Electron affinity, ionisation energy and band gap of films that contain gallium

In this section we compare 12 films that contain gallium. With HSE06@PBE in GPAW, we calculate their electron affinity, ionisation energy and band gap, which the table lists. The calculations use crystal structures that we relax beforehand with PBE.

| crystal | crystal structure | film | electron affinity (eV) | ionisation energy (eV) | band gap (eV) |
|---|---|---|---|---|---|
| CsRbGa2S4(100) | C2 | 17.7 Å | 2.2 | 5.81 | 3.6 |
| LiGaS2(11-20) | R3m | 3.6 Å | 3.0 | 7.26 | 4.3 |
| AlGa2SbAs2(010) | Imm2 | 18.8 Å | 3.9 | 5.04 | 1.1 |
| Al2GaAsP2(010) | Imm2 | 17.8 Å | 4.0 | 5.74 | 1.7 |
| GaAlP2(100) | P-4m2 | 17.5 Å | 4.1 | 5.96 | 1.9 |
| AlGa2InP4(010) | Cm | 5.9 Å | 4.2 | 6.07 | 1.8 |
| Ga2InN3(010) | Cm | 10.0 Å | 4.3 | 6.01 | 1.7 |
| GaIn2AsP2(100) | Imm2 | 6.2 Å | 4.3 | 5.59 | 1.2 |
| AlGaInAs3(010) | Imm2 | 6.2 Å | 4.5 | 5.38 | 0.9 |
| AlGa2As3(100) | Imm2 | 6.1 Å | 4.6 | 5.52 | 0.9 |
| AlGaSbP(11-20) | R3m | 6.2 Å | 4.6 | 5.35 | 0.7 |
| Al4GaAs5(100) | Imm2 | 6.1 Å | 4.8 | 5.70 | 0.9 |

At 7.26 eV, the ionisation energy of LiGaS2(11-20) is the highest ionisation energy in the table. The lowest ionisation energy belongs to AlGa2SbAs2(010), with 5.04 eV. Crystals with a higher ionisation energy tend to have a larger band gap as well. AlGa2InP4(010) does not follow this trend. Its ionisation energy is higher than that of CsRbGa2S4(100) (6.07 eV against 5.81 eV), but its band gap is smaller (1.8 eV against 3.6 eV). The ionisation energy is almost the same for CsRbGa2S4(100) (5.81 eV) and Al2GaAsP2(010) (5.74 eV). Their band gaps, 3.6 eV and 1.7 eV, are clearly different.